### Crystals of four elements: density and mean nearest-neighbour distance

Below are 9 crystals of four elements with their density and mean nearest-neighbour distance. Each value was computed in VASP at the r2SCAN level.

| crystal | structure | density (g/cm³) | mean nearest-neighbour distance (Å) |
|---|---|---|---|
| ZnCdC2N4 | P-3m1 | 4.48 | 1.49 |
| CsLaP2O7 | P4/mmm | 5.44 | 1.90 |
| ZrTiGe2O6 | Fm-3m | 5.01 | 2.12 |
| HfTiMo2C4 | C2/m | 8.97 | 2.16 |
| BaSrZr2O6 | Pmma | 5.79 | 2.21 |
| GeAs2Te2S2 | Imm2 | 5.08 | 2.42 |
| TiNbMo2Si4 | Pmm2 | 6.20 | 2.60 |
| GeBi2Te2Se2 | Imm2 | 6.74 | 2.76 |
| Sn2Pb3Se4S | R3m | 7.15 | 3.01 |

Top of the range in density: HfTiMo2C4, 8.97 g/cm³. Bottom: ZnCdC2N4, 4.48 g/cm³. In most cases, where the density is higher, the mean nearest-neighbour distance is larger. HfTiMo2C4 goes against this. Its density is higher than that of TiNbMo2Si4 (8.97 g/cm³ against 6.20 g/cm³). Yet its mean nearest-neighbour distance is smaller (2.16 Å against 2.60 Å).

Calculations like these do not tell whether a crystal can actually be made. Several of the crystals here exist only on paper.